A survey of maximum instantaneous d-shell moment and quasiparticle mass enhancement in crystals that contain oxygen

Calculations with PBEsol+DMFT in w2dynamics supplied the maximum instantaneous d-shell moment and quasiparticle mass enhancement for the 16 crystals that contain oxygen listed here. The atomic positions and cell shapes come from a prior relaxation at the r2SCAN level. The DMFT results are for the paramagnetic state at 600 K.

| crystal | structure | max. instantaneous moment of a d shell (μB) | mass enhancement |
|---|---|---|---|
| NiAsO4 | I4_1md | 1.410 | 3.37 |
| BaSrCu6O8 | Immm | 0.909 | 3.24 |
| ScNiO3 | R-3c | 1.366 | 2.71 |
| TiIrO3 | R3c | 1.362 | 2.11 |
| CuPtO2 | R-3m | 0.954 | 1.91 |
| VCdO3 | I4/mcm | 1.580 | 1.80 |
| CaVO3 | Pnma | 1.573 | 1.69 |
| BaSrCuO3 | Pmmn | 0.901 | 1.65 |
| Ba2TiTaO6 | Fm-3m | 1.308 | 1.61 |
| Ti4O | Pm-3m | 1.692 | 1.24 |
| CoPdO2 | R-3m | 1.032 | 1.23 |
| BaSrNb2O6 | Fm-3m | 1.490 | 1.22 |
| Ti2Pb2O5 | P4/mmm | 1.240 | 1.20 |
| AlMoO4 | Cmmm | 1.579 | 1.15 |
| NbPb2O4 | I4/mmm | 1.409 | 1.08 |
| SrPd2O6 | P-31m | 1.246 | 1.07 |

The quasiparticle mass enhancement does not appear to follow the maximum instantaneous d-shell moment in any recognisable way here. A close match in maximum instantaneous d-shell moment does not guarantee a close match in quasiparticle mass enhancement. NiAsO4 and NbPb2O4 lie at 1.410 μB and 1.409 μB in the one, yet at 3.37 and 1.08 in the other.